# Crystals of space group P-3m1 and their volume per atom and density

For 11 crystals of space group P-3m1, the table gives the volume per atom and density. These values come from calculations with PBE, carried out in VASP. The mean atomic mass in the table is taken from the formula rather than from the calculations.

```
crystal   mean atomic mass (u)  volume per atom (Å³)  density (g/cm³)
Si3Ge2                   45.90                 18.56             4.11
Ga2P3                    46.47                 18.47             4.18
Li3ZrN2                  23.34                  9.06             4.28
TaBe2P3                  48.65                 13.88             5.82
HfTi2Si2                 66.08                 18.27             6.01
GaSb2                   104.41                 26.42             6.56
HfSi2N2                  52.53                 13.03             6.70
La2Pb                   161.67                 39.49             6.80
AlIn5N6                  57.09                 12.27             7.73
ScTa2N3                  74.81                 10.95            11.35
W2B2O                    81.06                 10.15            13.26
```

As a rule, though not a strict one, the crystals with a higher density are also those with a higher mean atomic mass. AlIn5N6 does not fit this tendency: its density is higher than that of GaSb2 (7.73 g/cm³ against 6.56 g/cm³), yet its mean atomic mass is lower (57.09 u against 104.41 u).

In GaSb2 the atoms are heavier than in AlIn5N6, yet GaSb2 is the less dense of the two. The larger volume per atom, 26.42 Å³ against 12.27 Å³, explains this fully, because density is the mean atomic mass over the volume per atom. No crystal in the table exceeds W2B2O in density, which reaches 13.26 g/cm³ there, and none falls below Si3Ge2, at 4.11 g/cm³.